# Results for crystals of space group C2/m that contain oxygen: band gap and volume per atom

This memo covers 8 crystals of space group C2/m that contain oxygen. For each one the table gives band gap and volume per atom, as calculated with MS2 in VASP 6.6.1. Calculations like these do not tell us whether every one of these crystals can actually be made, and some exist only on paper.

| crystal | band gap (eV) | volume per atom (Å³) |
|---|---|---|
| Ba2PbBiO6 | 0.000 | 16.2 |
| Y4BiAsO4 | 0.000 | 19.0 |
| BaBiO3 | 0.000 | 16.6 |
| SiGe2SnO8 | 2.188 | 9.7 |
| Sr2HfPbO6 | 2.484 | 14.2 |
| Mg5CdO6 | 3.203 | 10.0 |
| Sr2ZrHfO6 | 4.038 | 13.7 |
| Sr2HfSnO6 | 4.538 | 13.4 |

The volume per atom is largest for Y4BiAsO4, at 19.0 Å³, and smallest for SiGe2SnO8, at 9.7 Å³. In most cases a larger volume per atom goes along with a smaller band gap. Sr2ZrHfO6 goes against this: its volume per atom is larger than that of SiGe2SnO8 (13.7 Å³ against 9.7 Å³), yet its band gap is larger (4.038 eV against 2.188 eV).